**Films with (11-20) faces: band gap and electron affinity**

Below are the band gap and electron affinity of 9 films with (11-20) faces. The calculations used HSE06 as implemented in the unnamed plane-wave code. The crystal structures were relaxed with r2SCAN before these calculations.

```
crystal             crystal structure             film  band gap (eV)  electron affinity (eV)
MnNiF6(11-20)                     R-3            4.9 Å          2.238                   7.623
AlInP2(11-20)                     R3m            4.0 Å          2.804                   3.416
ScGaCu2O4(11-20)                P-3m1            4.6 Å          2.143                   2.802
Zr2TaSiC4(11-20)                 P3m1            6.8 Å          0.444                   3.064
CsCd4P3(11-20)                   R-3m           10.9 Å          0.799                   3.475
NaCoO2(11-20)                    R-3m            7.2 Å          2.291                   2.454
Ga2In3As3P2(11-20)                R3m            6.2 Å          1.043                   4.422
Si6GeC(11-20)                     R3m            3.7 Å          1.073                   4.313
Si2GeSn(11-20)                    R3m  6.2 Å, H-capped          2.112                   2.982
```

- The band gap does not follow the electron affinity in any clear way here.
- The electron affinity is largest for MnNiF6(11-20), at 7.623 eV, and smallest for NaCoO2(11-20), at 2.454 eV.
- The electron affinity hardly separates AlInP2(11-20) (3.416 eV) from CsCd4P3(11-20) (3.475 eV). Their band gaps, 2.804 eV and 0.799 eV, are clearly apart.